Properties of crystals of space group R-3: maximum atomic spin moments

For 12 crystals of space group R-3, the maximum atomic spin moments were calculated with LDA, using Quantum ESPRESSO 7.5, and are collected in the table. The calculations were performed on structures relaxed in advance with PBEsol. Unlike the other columns, the mean atomic mass follows from the formula alone.

| crystal | mean atomic mass (u) | max. spin moment of an atom (μB) |
|---|---|---|
| NaMnCl3 | 36.86 | 4.3 |
| LiMnCl3 | 33.65 | 4.3 |
| TiMnO3 | 30.16 | 3.9 |
| TiCrO3 | 29.57 | 2.0 |
| BaLa2FeO6 | 56.70 | 1.6 |
| SrLa2FeO6 | 51.73 | 1.6 |
| CaLa2FeO6 | 46.97 | 1.6 |
| Sr2LaRuO6 | 51.12 | 1.5 |
| Ba2LaRuO6 | 61.06 | 1.4 |
| NiF3 | 28.92 | 1.2 |
| NiMo6S8 | 59.39 | 0.1 |
| TiNiO3 | 30.91 | 0.0 |

The 3 crystals that contain manganese have a mean maximum atomic spin moment of 4.2 μB, against 1.2 μB for the remaining crystals. No clear relation between the maximum atomic spin moment and the mean atomic mass is seen in this table. It is not shown by these calculations whether all of the crystals can be made. Some are known only on paper.